**Data for crystals of space group P4mm that contain oxygen: band gaps**

This table holds calculated band gaps for 6 crystals of space group P4mm that contain oxygen. I ran the calculations in FLEUR MaX-R8.1 at the LDA (VWN) level. I had relaxed the crystal structures with PBE+D3(BJ) before these calculations. The mean atomic mass is listed for reference and follows from the formula alone.

| crystal | mean atomic mass (u) | band gap (eV) |
|---|---|---|
| HgBiO2 | 110 | 0.00 |
| AuBiO2 | 109 | 0.00 |
| KBiO2 | 70 | 0.76 |
| NaBiO2 | 66 | 0.95 |
| LiBiO2 | 62 | 1.51 |
| MgSnO2 | 44 | 1.47 |

Where the mean atomic mass is higher, the band gap tends to be smaller. The tendency does not hold for LiBiO2 and MgSnO2. The mean atomic mass of LiBiO2 is higher (62 u against 44 u), but its band gap (1.51 eV) is larger than that of MgSnO2 (1.47 eV). In the series LiBiO2 1.51 eV, NaBiO2 0.95 eV, KBiO2 0.76 eV, only one element changes, and the band gap decreases at every step.